The following table collects lattice parameter c and minimum optical phonon frequency for 11 crystals of the CdI2 type. These are calculated values, obtained with PET-OMat-S using UPET 0.3.1.

```
crystal,c (Å),min. optical phonon at Γ (cm⁻¹)
VMn2,6.2759,-56.4
Co2Ag,6.5186,71.8
CoCu2,6.2980,101.5
Co2Cu,6.1823,103.6
MgAl2,7.1161,121.9
BaSi2,5.3568,134.7
Ta2B,5.0322,137.7
SrSi2,5.1756,152.9
Al2Ni,6.0740,158.7
WMo2,2.7466,174.7
CaSi2,4.9149,183.1
```

The minimum optical phonon frequency ranges from -56.4 cm⁻¹ for VMn2 to 183.1 cm⁻¹ for CaSi2. The lattice parameter c and the minimum optical phonon frequency tend to move in opposite directions: where the lattice parameter c is larger, the minimum optical phonon frequency is mostly lower. MgAl2 and VMn2 are one example that goes against this tendency. MgAl2 has the larger lattice parameter c (7.1161 Å against 6.2759 Å), but its minimum optical phonon frequency is higher: 121.9 cm⁻¹ against -56.4 cm⁻¹. The series CaSi2 183.1 cm⁻¹, SrSi2 152.9 cm⁻¹, BaSi2 134.7 cm⁻¹ differs in a single element, taken further down the same group each time. Along it the minimum optical phonon frequency drops at every step.

When reading the phonon frequencies in the table, keep in mind that a negative number marks an imaginary frequency. A structure with an imaginary frequency is not stable in that form.